Below are the maximum atomic spin moment and maximum gap near the Fermi level of 10 point defects in crystals that contain silicon, each calculated with PBE using SIESTA 5.4.2. The crystal structures were relaxed beforehand with PBEsol.

| crystal | crystal structure | defect | max. spin moment of an atom (μB) | max. gap near the Fermi level (eV) |
|---|---|---|---|---|
| Si3Ge3N8 | R3 | Ge vacancy, cell of 27 atoms | 0.73 | 2.4 |
| Ge2SiN4 | Cc | Ge vacancy (site 1 of 2), cell of 27 atoms | 0.72 | 1.9 |
| SiO2 | P3_221 | 5.56% N | 0.71 | 4.1 |
| SiGeSnN4 | Cc | Nb-doped, cell of 28 atoms | 0.49 | 1.6 |
| TiSi2Ge3N8 | Pm | S-doped, cell of 42 atoms | 0.43 | 1.8 |
| Mg2SiGeO6 | R3 | Ga-doped, cell of 40 atoms | 0.38 | 3.5 |
| Si3GeO8 | C2 | Sb-doped, cell of 24 atoms | 0.33 | 2.7 |
| Mg2SiSnN4 | C2 | Ga-doped, cell of 32 atoms | 0.18 | 2.1 |
| SiGe5N8 | I-4 | Ga-doped, cell of 28 atoms | 0.10 | 2.2 |
| Si7Ge | P-43m | Si interstitial, cell of 33 atoms | 0.00 | 0.4 |

Sorting by maximum atomic spin moment does not bring the maximum gap near the Fermi level into any recognisable order. For maximum atomic spin moment, the range runs from 0.00 μB for the Si interstitial in Si7Ge up to 0.73 μB for the Ge vacancy in Si3Ge3N8.